Computed formation energies of selected crystals of space group P-62m

Calculations with PBEsol in GPAW 26.7.0 provided the formation energies of the 14 crystals of space group P-62m in the table. Mean atomic masses were computed from the formula of each crystal and are not results of the calculations.

```
crystal     formation energy (eV/atom)  mean atomic mass (u)
TiTaNbN3                         -1.46                  60.6
ZrMoP                            -1.10                  72.7
SrAs                             -1.07                  81.3
Hf3Sb2S3                         -1.00                 109.4
K5CuSe3                          -0.84                  55.1
Ti2Ta4C3N3                       -0.81                  74.8
NbCoSi                           -0.70                  60.0
Ta3V7Si6                         -0.63                  66.7
GaPd2                            -0.62                  94.2
PdPtGe                           -0.52                 124.7
Zr6AlCoSb                        -0.49                  83.9
Ta4Ru2C3N3                       -0.47                  83.7
Li6NiPb2                         -0.10                  57.2
Mg10CdPb                         -0.04                  46.9
```

The formation energy and the mean atomic mass show no systematic relation here. Mg10CdPb has the highest formation energy of all entries, -0.04 eV/atom, while TiTaNbN3 has the lowest formation energy, -1.46 eV/atom.

These results do not show that every listed crystal can be prepared. Some of the structures are hypothetical.